Computed values of Young's modulus, transverse speed of sound and mean nearest-neighbour distance for crystals of space group Pm

Listed below are 8 crystals of space group Pm with their Young's modulus, transverse speed of sound and mean nearest-neighbour distance. The values were calculated in UPET at the PET-OMAD-S+D3(BJ) level.

```
crystal         Young's modulus (GPa)  transverse speed of sound (km/s)  mean nearest-neighbour distance (Å)
ScAl3B4N8                         274                             5.552                               1.6382
Al5Ga2In3As10                      81                             2.552                               2.4539
TiSiGeN4                          131                             3.501                               1.7881
Al3GaSb2As2                        81                             2.642                               2.4801
ZrSi7C8                           303                             5.741                               1.8848
Si2Ge3SnN8                        182                             3.760                               1.7863
Cs4Pb4BrCl11                       24                             1.377                               2.9221
Al2In4B2Sb3As5                     76                             2.286                               2.3488
```

Where the mean nearest-neighbour distance was larger, the Young's modulus was usually lower. The tendency did not hold for ZrSi7C8 and Si2Ge3SnN8. ZrSi7C8 had a mean nearest-neighbour distance of 1.8848 Å and a Young's modulus of 303 GPa, while Si2Ge3SnN8 had 1.7863 Å and 182 GPa, so the larger mean nearest-neighbour distance came with the higher Young's modulus. The calculated mean nearest-neighbour distance was largest for Cs4Pb4BrCl11 (2.9221 Å) and smallest for ScAl3B4N8 (1.6382 Å).